The table below lists effective hole mass, mean nearest-neighbour distance and electronic permittivity for 12 crystals that contain aluminium, all calculated with PBE in VASP.

```
crystal    structure  hole mass (mₑ)  mean nearest-neighbour distance (Å)  electronic relative permittivity
Cs2Al2SO3       R-3m            1.88                                2.255                              3.38
YScAl2O6       P-3m1            1.20                                1.937                              3.97
ScAlO3            Cm            3.76                                1.879                              4.02
ScAlO3           R-3            2.07                                1.928                              4.15
NbAlSi2O8      I-4m2            1.93                                1.694                              4.44
Al5BN6            R3            0.70                                1.770                              4.71
ScAl3N4        Pm-3m            0.42                                2.109                              6.63
AlP         wurtzite            0.44                                2.381                              8.20
Al3InP4           Cm            0.39                                2.402                              8.73
Al5GaAsP5       Pmm2            0.33                                2.390                              8.77
Al3As2P         Imm2            0.27                                2.419                              9.06
Al2B3As5          C2            0.23                                2.181                             11.10
```

The electronic permittivity of Al2B3As5 is highest in the table at 11.10, while that of Cs2Al2SO3 is lowest at 3.38. In most cases the crystal with the larger effective hole mass has the lower electronic permittivity. ScAlO3 (Cm) and Cs2Al2SO3 don't fit this. The effective hole mass of ScAlO3 (Cm) is larger (3.76 mₑ vs. 1.88 mₑ), but its electronic permittivity of 4.02 is higher than the 3.38 of Cs2Al2SO3. Among the crystals, 3 contain arsenic. Their mean electronic permittivity is 9.64, against 5.36 for the remaining ones.